The following table holds the shear modulus, Debye temperature and Poisson's ratio of 7 crystals that contain tin. All values come from calculations with PET-OMat-S in UPET 0.3.1.

| crystal | shear modulus (GPa) | elastic Debye temperature (K) | Poisson's ratio |
|---|---|---|---|
| Ag12SnSb3 (Fmm2) | 15.5 | 161 | 0.40 |
| Si6SnC (R3m) | 51.2 | 491 | 0.26 |
| CaMgSn2 (P4/mmm) | 18.4 | 219 | 0.29 |
| SiSn (rock salt) | 17.7 | 214 | 0.34 |
| Co3Ni3Sn2 (Pmm2) | 52.5 | 336 | 0.35 |
| Si2Ge3Sn (Imm2) | 40.9 | 344 | 0.22 |
| Ca2Sn (antifluorite) | 20.6 | 259 | 0.23 |

The shear modulus and the Debye temperature tend to move together: where the shear modulus is higher, the Debye temperature is usually higher too. A case that does not fit is the comparison of Co3Ni3Sn2 (shear modulus 52.5 GPa, Debye temperature 336 K) with Si6SnC (shear modulus 51.2 GPa, Debye temperature 491 K), where the higher shear modulus is accompanied by a lower Debye temperature. Among the crystals, Co3Ni3Sn2 reaches the highest shear modulus with 52.5 GPa, while Ag12SnSb3 shows the lowest shear modulus with 15.5 GPa.